# Films with (11-20) faces: calculated electron affinity, band gap and ionisation energy

The electron affinity, band gap and ionisation energy given below for 8 films with (11-20) faces come from calculations with r2SCAN in GPAW 26.7.0. The crystal structures had been relaxed beforehand with PBE.

\begin{tabular}{lrrrrr}
\hline
crystal & crystal structure & film & electron affinity (eV) & band gap (eV) & ionisation energy (eV) \\
\hline
GaAlAs2(11-20) & R3m & 6.1 Å & 4.9 & 0.606 & 5.464 \\
Zn2SeS(11-20) & P3m1 & 3.9 Å & 3.1 & 3.374 & 6.434 \\
Li3P(11-20) & P6\_3/mmc & 8.5 Å & 2.8 & 1.276 & 4.073 \\
GaAlP2(11-20) & R3m & 5.8 Å & 5.0 & 0.774 & 5.806 \\
MgCdTe2(11-20) & P3m1 & 9.3 Å & 3.5 & 2.453 & 5.955 \\
LiGaAsI(11-20) & R3m & 12.4 Å & 3.9 & 1.371 & 5.240 \\
Ge(11-20) & R-3 & 17.5 Å, H-capped & 4.2 & 0.159 & 4.344 \\
AlGaSbP(11-20) & – & 8 Å, Sb at the surface & 3.8 & 1.472 & 5.305 \\
\hline
\end{tabular}

On the whole, crystals with a larger band gap tend to have a smaller electron affinity, although the trend is not without exceptions. A counterexample is GaAlP2(11-20), whose band gap (0.774 eV) is larger than that of Ge(11-20) (0.159 eV) but whose electron affinity (5.0 eV) is larger than the value for Ge(11-20) (4.2 eV). The mean electron affinity is 4.6 eV among the 3 crystals that contain aluminium and 3.5 eV among those that do not. At one end of the range sits GaAlP2(11-20), whose electron affinity is 5.0 eV, and at the other end sits Li3P(11-20), with 2.8 eV.